The table lists energy above the bulk and layer spacing for 8 sheets that contain aluminium. All values were calculated with PET-OMAD-S+D3(BJ) in UPET.

| crystal | form | energy above the bulk (J/m²) | layer spacing (Å) |
|---|---|---|---|
| Al2GaInSe6 | 2 layers | 0.656 | 8.44 |
| NbAlBr2N2 | 2 layers | 0.570 | 5.41 |
| AlB3P2N2 | 2 layers | 0.507 | 6.11 |
| Al2TeSe | 3 layers | 0.466 | 8.06 |
| Al2SeS | 3 layers | 0.445 | 7.81 |
| Mg2Al2Se5 | 2 layers | 0.430 | 15.65 |
| AlClO | 3 layers | 0.306 | 7.61 |
| AlCl3 | 4 layers | 0.258 | 5.69 |

No clear relation between the layer spacing and the energy above the bulk is seen in this table. Al2GaInSe6 has the highest energy above the bulk in the table, at 0.656 J/m². AlCl3 has the lowest, at 0.258 J/m².